I calculated the formation energy and mean nearest-neighbour distance for 9 crystals that contain nitrogen with MACE-MPA-0+D3(BJ), using MACE, and list the results below. The mean atomic mass column comes from the formula alone, not from the calculations.

<table>
<tr><th>crystal</th><th>formation energy (eV/atom)</th><th>mean nearest-neighbour distance (Å)</th><th>mean atomic mass (u)</th></tr>
<tr><td>Y2ScInN4 (R3m)</td><td>-1.3966</td><td>2.350</td><td>49.2</td></tr>
<tr><td>Al4As2PN (I-4)</td><td>-0.6243</td><td>2.122</td><td>37.8</td></tr>
<tr><td>Ga2AsN (Cm)</td><td>-0.2349</td><td>2.086</td><td>57.1</td></tr>
<tr><td>ScAlN2 (P-4m2)</td><td>-1.5316</td><td>1.964</td><td>25.0</td></tr>
<tr><td>ScAl2InN4 (Pm)</td><td>-1.1756</td><td>1.944</td><td>33.7</td></tr>
<tr><td>GeSn2N4 (P2_1/m)</td><td>0.0427</td><td>1.923</td><td>52.3</td></tr>
<tr><td>ZnAl6SiN8 (Pm)</td><td>-1.3621</td><td>1.847</td><td>23.0</td></tr>
<tr><td>MgSiN2 (I-42d)</td><td>-1.3359</td><td>1.836</td><td>20.1</td></tr>
<tr><td>Si5GeN8 (R-3m)</td><td>-0.9941</td><td>1.815</td><td>23.2</td></tr>
</table>

I find the largest value of mean nearest-neighbour distance for Y2ScInN4, 2.350 Å, and the smallest for Si5GeN8, 1.815 Å. On the whole, the mean atomic mass rises with the mean nearest-neighbour distance, though not for every pair. Y2ScInN4 goes against this. Its mean nearest-neighbour distance is larger than that of Ga2AsN (2.350 Å against 2.086 Å), yet its mean atomic mass is lower (49.2 u against 57.1 u). Although the mean nearest-neighbour distance of ScAl2InN4 (1.944 Å) is close to that of GeSn2N4 (1.923 Å), their values of mean atomic mass, 33.7 u and 52.3 u, are well separated.